Crystals of space group P4mm that contain oxygen: band gap and formation energy

Below you'll find band gap and formation energy of 6 crystals of space group P4mm that contain oxygen, as calculated with LAK in VASP. Unlike the other columns, the mean atomic mass follows from the formula alone.

| crystal | band gap (eV) | mean atomic mass (u) | formation energy (eV/atom) |
|---|---|---|---|
| HfTi2Pb3O9 | 2.21 | 69 | -2.76 |
| ZrTiPb2O6 | 2.29 | 65 | -2.75 |
| PbTiO3 | 2.36 | 61 | -2.69 |
| Ti2SnPbO6 | 1.28 | 52 | -2.62 |
| Ti2GePbO6 | 1.77 | 47 | -2.56 |
| Ti2SiPbO6 | 0.43 | 43 | -2.53 |

The highest formation energy in the table belongs to Ti2SiPbO6 at -2.53 eV/atom, and the lowest to HfTi2Pb3O9 at -2.76 eV/atom. Ordering by mean atomic mass gives exactly the reverse of the order by formation energy. Each heavier member of the group gives a smaller value of formation energy: Ti2SiPbO6 -2.53 eV/atom, Ti2GePbO6 -2.56 eV/atom, Ti2SnPbO6 -2.62 eV/atom.